## Mean nearest-neighbour distance, work function and surface energy of films that contain copper: calculated values

For 15 films that contain copper, I calculated the mean nearest-neighbour distance, work function and surface energy with PBE in VASP 6.6.1. The results are in the table below.

| crystal | crystal structure | film | mean nearest-neighbour distance (Å) | work function (eV) | surface energy (J/m²) |
|---|---|---|---|---|---|
| YCu(110) | CsCl type | 7.4 Å | 2.929 | 3.219 | 1.1 |
| LaCuSb2(100) | P4/nmm | 4.4 Å | 2.792 | 4.135 | 0.7 |
| CuAu(110) | P4/mmm | 8.1 Å | 2.705 | 4.910 | 1.1 |
| Al2CuAg2(001) | Immm | 6.8 Å | 2.665 | 4.321 | 1.2 |
| Cu2Sb(001) | P4/nmm | 12.3 Å | 2.615 | 4.524 | 0.5 |
| Al3InCu2(110) | Fmm2 | 6.5 Å | 2.572 | 4.359 | 0.8 |
| ZnAl4Cu(100) | I422 | 12.4 Å | 2.542 | 4.317 | 1.0 |
| NiCu2Sn(001) | Cmcm | 4.3 Å | 2.541 | 4.427 | 1.0 |
| AlCuAg(11-20) | R3m | 4.3 Å | 2.537 | 4.447 | 1.1 |
| Al2Cu(100) | I4/mcm | 12.1 Å | 2.523 | 4.373 | 1.3 |
| LiCu3(100) | I4/mmm | 7.3 Å | 2.500 | 3.793 | 1.1 |
| CoCu2(001) | I4/mmm | 11.2 Å | 2.493 | 4.546 | 1.5 |
| Al3Cu2(10-10) | P-3m1 | 10.8 Å | 2.478 | 4.525 | 1.4 |
| AlCu(10-11) | R-3m | 4.8 Å | 2.467 | 4.393 | 1.0 |
| Sr2CuO4(001) | I4/mmm | 18.6 Å | 2.117 | 3.817 | 0.5 |

The mean nearest-neighbour distance is largest for YCu(110) and smallest for Sr2CuO4(001), at 2.929 Å and 2.117 Å. Across these crystals, the work function and the mean nearest-neighbour distance vary without any clear relation to each other.